The following table reports calculated values of the mean nearest-neighbour distance and band gap for 9 crystals of space group R3 that contain selenium, obtained at the PBE level in Quantum ESPRESSO.

\begin{tabular}{lrr}
\hline
crystal & mean nearest-neighbour distance (Å) & band gap (eV) \\
\hline
MgSeO & 1.995 & 1.38 \\
Li2TaNbSe6 & 2.516 & 0.38 \\
Li2HfWSe6 & 2.521 & 0.36 \\
Al2GaInSe6 & 2.559 & 0.00 \\
LuAlGa2Se6 & 2.564 & 0.25 \\
AlGaIn2Se6 & 2.582 & 0.00 \\
Ag6BiSbSe6 & 2.618 & 0.70 \\
GaIn3Se6 & 2.665 & 0.00 \\
GaIn2BiSe6 & 2.688 & 0.68 \\
\hline
\end{tabular}

Of the crystals in the table, GaIn2BiSe6 has the largest mean nearest-neighbour distance, at 2.688 Å, while MgSeO has the smallest, at 1.995 Å. Across the table, the band gap and the mean nearest-neighbour distance appear largely unrelated.